### Point defects in crystals that contain copper: maximum atomic spin moment and substitution energy

This table lists 6 point defects in crystals that contain copper. For each one it gives the maximum atomic spin moment and substitution energy. All values were calculated with r2SCAN in GPAW.

```
crystal     crystal structure                      defect  max. spin moment of an atom (μB)  substitution energy (eV)
CuBS2                   I-42d  Be-doped, cell of 32 atoms                             0.069                    -1.177
Cu2O                    Pn-3m  Cr-doped, cell of 24 atoms                             3.594                    -0.432
Al2Cu                   P-3m1  Fe-doped, cell of 27 atoms                             2.302                     0.247
Ga2CuAgSe4                I-4  Pd-doped, cell of 32 atoms                             0.507                     0.878
GaCuSe2                 I-42d  Fe-doped, cell of 32 atoms                             3.515                     0.985
NbCu3Se4                P-43m  Mo-doped, cell of 32 atoms                             0.704                     2.143
```

- The substitution energy runs from -1.177 eV for Be-doped CuBS2 up to 2.143 eV for Mo-doped NbCu3Se4.
- Compare the maximum atomic spin moment with the substitution energy. There's no clear pattern in this table.
- Mean substitution energy: 1.335 eV for the 3 crystals that contain selenium, -0.454 eV for the others.

We treat neutral defects only. Atoms are exchanged with the pure elements when we compute the energies.